**Crystals of three elements: volume per atom and band gap**

The table below lists the volume per atom and band gap of 10 crystals of three elements, calculated with PBEsol in the unnamed code.

| crystal | structure | volume per atom (Å³) | band gap (eV) |
|---|---|---|---|
| Ga7ReAs8 | P1 | 22.6 | 0.00 |
| Ga3InC | Pm-3m | 16.8 | 0.00 |
| Nb4AlC3 | P6_3/mmc | 12.7 | 0.00 |
| InMo3Se3 | P6_3/m | 21.3 | 0.00 |
| SrCo2Ge2 | I4/mmm | 16.9 | 0.00 |
| BaMg2N2 | I4/mcm | 17.5 | 1.29 |
| RbTlF3 | Fm-3m | 21.1 | 1.77 |
| CsAuF4 | Immm | 19.1 | 2.57 |
| PbClF | P4/nmm | 19.8 | 3.35 |
| AlHO2 | Cmc2_1 | 7.9 | 5.40 |

The band gap and the volume per atom vary largely independently of each other across the table. Averaged over the 3 crystals that contain fluorine, the band gap is 2.56 eV. For the rest it is 0.96 eV.